Each of the 7 crystals of space group Im-3m below is given with its density, formation energy and electronic permittivity. These were calculated with PBE in VASP.

| crystal | density (g/cm³) | formation energy (eV/atom) | electronic relative permittivity |
|---|---|---|---|
| La3YAl4O12 | 6.2 | -3.28 | 4.76 |
| Cs4IBr3 | 4.2 | -1.78 | 2.99 |
| Cs4I3Br | 4.2 | -1.68 | 3.12 |
| Cs3KBr4 | 3.9 | -1.80 | 2.90 |
| CsK3Br4 | 3.3 | -1.76 | 2.84 |
| LaY3Al4O12 | 5.6 | -3.23 | 4.70 |
| Ba4TiSn3O12 | 6.7 | -2.40 | 5.12 |

Crystals with a higher density mostly have a higher electronic permittivity too. At 6.7 g/cm³, the density of Ba4TiSn3O12 is the highest here. The density of CsK3Br4, 3.3 g/cm³, is the lowest.

Not all of these crystals may be possible to make. The calculations do not show this. Some are known only on paper.